The 18 films with (100) faces that contain palladium in the table were treated with MEAM in LAMMPS, and their mean nearest-neighbour distance and surface energy are given as calculated.

```
crystal      crystal structure    film  mean nearest-neighbour distance (Å)  surface energy (J/m²)
VPd3(100)               I4/mmm   7.6 Å                                 2.68                  2.180
Cu5Pd(100)                C2/m   6.3 Å                                 2.49                  1.023
Ti2Pd(100)              I4/mmm   7.7 Å                                 2.68                  2.855
Ni3Pd2(100)               C2/m  11.2 Å                                 2.56                  1.750
Co6Pd(100)                C2/m   4.2 Å                                 2.39                  2.056
Cu2Pd5(100)               C2/m  10.9 Å                                 2.52                  1.342
Ni2Pd(100)                Immm   6.5 Å                                 2.50                  1.821
CuPd3(100)              I4/mmm   7.6 Å                                 2.61                  1.649
Co2Pd(100)                Immm   6.5 Å                                 2.53                  2.201
FePd3(100)                Pmmn   4.4 Å                                 2.67                  1.679
CoPd(100)                 Pmmn   4.0 Å                                 2.49                  1.974
Co4Pd3(100)               C2/m  15.6 Å                                 2.56                  2.203
Ni5Pd2(100)               C2/m  12.0 Å                                 2.52                  1.946
Ni5Pd(100)                C2/m  11.3 Å                                 2.47                  1.897
Ni3Pd(100)                Pmmn   8.3 Å                                 2.53                  1.487
Ni4Pd(100)                C2/m  10.8 Å                                 2.48                  1.794
Pd8Mo(100)              I4/mmm   8.2 Å                                 2.67                  1.768
NiPd(100)                 C2/m  12.8 Å                                 2.57                  1.472
```

At the top of the surface energy scale stands Ti2Pd(100) with 2.855 J/m², at the bottom Cu5Pd(100) with 1.023 J/m². Ranked by mean nearest-neighbour distance, the crystals show no orderly sequence in surface energy. Ti2Pd(100) and FePd3(100) have nearly the same mean nearest-neighbour distance, 2.68 Å and 2.67 Å, but clearly different values of surface energy, 2.855 J/m² and 1.679 J/m².